# Mean nearest-neighbour distance and minimum direct gap in a set of films with (11-20) faces

For 13 films with (11-20) faces, the mean nearest-neighbour distance and minimum direct gap were calculated with PBEsol using VASP, and the results are collected in the table below.

```
crystal              crystal structure                    film  mean nearest-neighbour distance (Å)  minimum direct gap (eV)
InAlN2(11-20)                      R3m                   4.9 Å                                1.895                    0.646
Al3Ga5In2N10(11-20)                  –  8 Å, In at the surface                                1.900                    1.424
GaInAsN(11-20)                    P3m1                   5.6 Å                                2.073                    0.777
MgZn3CdS5(11-20)                   R3m                   5.8 Å                                2.303                    2.476
Al3In2P5(11-20)                    R3m                   6.0 Å                                2.395                    0.572
MgZnSe2(11-20)                    P3m1                  10.2 Å                                2.445                    2.263
Zn2TeSe(11-20)                    P3m1                   8.3 Å                                2.446                    1.939
Cd2PCl(11-20)                     P3m1                   4.3 Å                                2.455                    2.313
MgCdSeS(11-20)                       –  8 Å, Se at the surface                                2.461                    2.050
AlInSbAs(11-20)                   P3m1                  10.8 Å                                2.544                    0.894
NaSnS2(11-20)                     R-3m                   7.7 Å                                2.584                    1.332
NaBiS2(11-20)                     R-3m                   6.0 Å                                2.758                    0.497
SrHfBiSb(11-20)                    R3m                   4.3 Å                                2.933                    0.762
```

In terms of minimum direct gap, MgZn3CdS5(11-20) (2.476 eV) and NaBiS2(11-20) (0.497 eV) mark the two ends of the range. The mean nearest-neighbour distance and the minimum direct gap do not appear to be related in any consistent way here.